**Calculated density, lattice parameter a and elastic constant C11 for crystals of space group P-3m1 that contain sulfur**

Using SIESTA with LDA, we calculated the density, lattice parameter a and elastic constant C11 of 13 crystals of space group P-3m1 that contain sulfur. The table summarises these values. We should keep in mind that the mean atomic mass comes from the formula alone, not from the calculations.

```
crystal  mean atomic mass (u)  density (g/cm³)   a (Å)  C11 (GPa)
BaNa2S2                  49.5              3.2  4.4985       72.6
BaLi2S2                  43.1              3.3  4.2124       73.5
Pb3SeS2                 127.4              8.0  4.2066      107.0
Cd3SeS2                  80.1              6.7  3.8340      135.7
K2BaS2                   55.9              3.1  4.7393       58.5
MoSeS                    69.0              6.3  3.1979      218.5
PtSnS4                   73.7              6.4  3.6046      181.3
In2SeS                   85.2              5.2  3.9255       73.3
BaAg2S2                  83.4              6.2  4.2602      117.3
Ge3SeS2                  60.2              5.0  3.8387      141.8
HfSnS4                   70.9              5.5  3.6068      144.1
PtSn2S6                  69.4              5.8  3.6370      165.5
HfTiS4                   59.1              5.2  3.4505      151.0
```

Among these crystals, MoSeS has the highest elastic constant C11, at 218.5 GPa, and K2BaS2 the lowest elastic constant C11, at 58.5 GPa. There is a general tendency for the elastic constant C11 to be lower in crystals whose lattice parameter a is larger. An exception appears with BaAg2S2 and In2SeS. The elastic constant C11 of BaAg2S2 is higher (117.3 GPa, against 73.3 GPa for In2SeS), even though BaAg2S2 has the larger lattice parameter a (4.2602 Å, against 3.9255 Å). The mean elastic constant C11 is 80.5 GPa among the 4 crystals that contain barium and 146.5 GPa among the rest. LDA usually gives volumes slightly smaller than measured, and so densities slightly too high.